Crystals of space group Amm2: bulk modulus and transverse speed of sound

Here I have collected bulk modulus and transverse speed of sound for 9 crystals of space group Amm2. All values were calculated with PET-MAD-S 1.6, using UPET 0.3.1.

```json
[
  {"crystal": "In3BiAs3P", "bulk modulus (GPa)": 52, "transverse speed of sound (km/s)": 1.1},
  {"crystal": "La2Mg3Cd5", "bulk modulus (GPa)": 51, "transverse speed of sound (km/s)": 1.6},
  {"crystal": "Th3Al2GaRh3", "bulk modulus (GPa)": 110, "transverse speed of sound (km/s)": 2.0},
  {"crystal": "Zn4TeSe3", "bulk modulus (GPa)": 56, "transverse speed of sound (km/s)": 2.3},
  {"crystal": "AlGaIn2SbAs3", "bulk modulus (GPa)": 56, "transverse speed of sound (km/s)": 2.4},
  {"crystal": "Zn4TeSeS2", "bulk modulus (GPa)": 62, "transverse speed of sound (km/s)": 2.5},
  {"crystal": "AlGaW2B2", "bulk modulus (GPa)": 256, "transverse speed of sound (km/s)": 3.6},
  {"crystal": "BaSrSi12", "bulk modulus (GPa)": 71, "transverse speed of sound (km/s)": 3.7},
  {"crystal": "ZrTi2VSi8", "bulk modulus (GPa)": 131, "transverse speed of sound (km/s)": 4.7}
]
```

The highest transverse speed of sound in the table belongs to ZrTi2VSi8 (4.7 km/s), the lowest to In3BiAs3P (1.1 km/s). Broadly, a higher transverse speed of sound comes with a higher bulk modulus in this table, although the pattern is not strict. AlGaIn2SbAs3 and Th3Al2GaRh3 go against this tendency. AlGaIn2SbAs3 has the higher transverse speed of sound (2.4 km/s against 2.0 km/s), yet its bulk modulus is lower (56 GPa against 110 GPa).